### Calculated values of formation energy, shear modulus, longitudinal speed of sound and density across crystals that contain calcium

Below we give the formation energy, shear modulus, longitudinal speed of sound and density for 18 crystals that contain calcium, as calculated with PBE in VASP.

```
crystal            structure  formation energy (eV/atom)  shear modulus (GPa)  longitudinal speed of sound (km/s)  density (g/cm³)
Cs5Ca2As3             I4/mmm                      -0.526                10.15                                2.79            3.982
CsCaIBr2                Pmma                      -1.956                 9.49                                2.88            3.665
CsCaIBr2              P4/mmm                      -1.953                 9.50                                2.88            3.659
Ca3SbAs                 Pmm2                      -0.915                10.22                                3.82            2.869
K2Ca2AsP                P4mm                      -0.828                10.91                                4.12            2.224
Ba3CaH8                Pm-3m                      -0.464                19.82                                4.13            3.356
CaLu2S4               spinel                      -2.063                15.73                                4.16            4.737
CaCdPCl                 Pmm2                      -0.988                22.02                                4.31            3.737
CaTi2PbO6               Pmm2                      -2.745                40.03                                4.82            5.370
Ca3GeP                 Pm-3m                      -0.590                21.86                                5.22            2.375
Sr3CaPtO6               R-3c                      -2.334                54.90                                5.35            6.089
SrCa2F6               I4/mmm                      -3.922                34.80                                5.87            3.487
Ca4SnPbO8               P2/m                      -2.323                56.72                                5.95            5.242
Ca4S3O                 Pm-3m                      -2.200                43.97                                6.76            2.650
CaSnO3      cubic perovskite                      -2.098                82.86                                7.10            5.107
Ca4Al6SO12             I-43m                      -3.006                30.81                                7.34            2.410
Ca4SO3                 Pm-3m                      -2.545                59.65                                7.38            2.974
CaSiO3      cubic perovskite                      -2.796               149.58                               10.05            4.105
```

The shear modulus and the longitudinal speed of sound follow a common trend: where the shear modulus is higher, the longitudinal speed of sound is usually higher too. Sr3CaPtO6 and Ca4Al6SO12 illustrate a departure: the shear modulus is 54.90 GPa for Sr3CaPtO6 and 30.81 GPa for Ca4Al6SO12, but the longitudinal speed of sound of Sr3CaPtO6 (5.35 km/s) is lower than that of Ca4Al6SO12 (7.34 km/s).

For the 8 entries that contain oxygen, the average shear modulus comes to 64.81 GPa, while the remaining entries average 16.45 GPa. Of all entries, CaSiO3 shows the highest shear modulus, at 149.58 GPa, while CsCaIBr2 (Pmma) shows the lowest shear modulus, at 9.49 GPa.

With PBE, volumes tend to exceed measured values slightly, which lowers the densities slightly.